For 12 tin-doped crystals, we calculated change in volume per atom and distance to the site's neighbours with PET-OMat-S in UPET. The results are in the table.

| crystal | crystal structure | defect | change in volume (%) | mean distance to neighbours (Å) |
|---|---|---|---|---|
| PbTe | rock salt | Sn-doped, cell of 32 atoms | −0.36 | 3.230 |
| AlGa | R-3m | Sn-doped, cell of 32 atoms | 1.99 | 3.016 |
| ZnAl | WC type | Sn-doped, cell of 36 atoms | 2.26 | 2.949 |
| AlInSbP | R3m | Sn-doped, cell of 28 atoms | 0.30 | 2.681 |
| Al2AsP | P3m1 | Sn-doped, cell of 36 atoms | 1.10 | 2.596 |
| InBP2 | R3m | Sn-doped, cell of 28 atoms | 0.21 | 2.493 |
| YF3 | ReO3 type | Sn-doped, cell of 32 atoms | −0.12 | 2.182 |
| AlN | rock salt | Sn-doped, cell of 32 atoms | 2.37 | 2.130 |
| Al5Ga3N8 | Pm | Sn-doped, cell of 32 atoms | 2.32 | 2.077 |
| MgSiO3 | R32 | Sn-doped, cell of 40 atoms | 3.72 | 2.064 |
| LaVO4 | P2_1/c | Sn-doped, cell of 24 atoms | 2.86 | 1.989 |
| TaVO5 | Pnma | Sn-doped, cell of 28 atoms | 2.41 | 1.923 |

A larger change in volume per atom tends to go with a smaller distance to the site's neighbours. Sn-doped AlGa and Sn-doped YF3 break the trend. With 1.99 %, the change in volume per atom of Sn-doped AlGa is larger than the −0.12 % of Sn-doped YF3. The distance to the site's neighbours of Sn-doped AlGa is larger, though: 3.016 Å against 2.182 Å. Of all crystals here, Sn-doped PbTe has the largest distance to the site's neighbours (3.230 Å) and Sn-doped TaVO5 the smallest distance to the site's neighbours (1.923 Å).